The following table gathers 10 point defects in crystals that contain aluminium. For each of them, the maximum gap near the Fermi level and distance to the site's neighbours were obtained by calculation with r2SCAN+D3(BJ)-ATM in the unnamed code.

```
crystal	crystal structure	defect	max. gap near the Fermi level (eV)	mean distance to neighbours (Å)
Al3Tl3TeSe5	Cm	Ge-doped, cell of 36 atoms	0.612	2.6939
AlCu2BS4	I-4	Sn-doped, cell of 32 atoms	0.790	2.5381
Al4GaInAs2P4	C2	Ge-doped, cell of 36 atoms	1.382	2.4722
MgAlInSe4	I-4	Ge-doped, cell of 56 atoms	1.587	2.5302
Al2GaAs2P	Cm	11.1% Te	1.746	2.6548
AlN	wurtzite	Ge-doped, +2.4% biaxial strain in the (0001) plane, cell of 48 atoms	1.960	2.2778
Al4Bi2O9	Pbam	Sb-doped, cell of 30 atoms	3.180	2.1033
GaAlN2	P-4m2	Si-doped, cell of 32 atoms	3.384	1.7761
ZnAl2O4	spinel	Ag-doped, cell of 56 atoms	3.828	2.0884
CaAl2O4	P2_1/m	Sc-doped, cell of 28 atoms	4.710	2.3772
```

The distance to the site's neighbours spans a range from 1.7761 Å for Si-doped GaAlN2 up to 2.6939 Å for Ge-doped Al3Tl3TeSe5. The maximum gap near the Fermi level tends to run against the distance to the site's neighbours. Crystals whose distance to the site's neighbours is larger mostly show a smaller maximum gap near the Fermi level, though not in every case. One departure from the rule is found in Al2GaAs2P with 11.1% Te, whose distance to the site's neighbours of 2.6548 Å is larger than the 2.4722 Å of Ge-doped Al4GaInAs2P4, while its maximum gap near the Fermi level of 1.746 eV is larger than the 1.382 eV of Ge-doped Al4GaInAs2P4.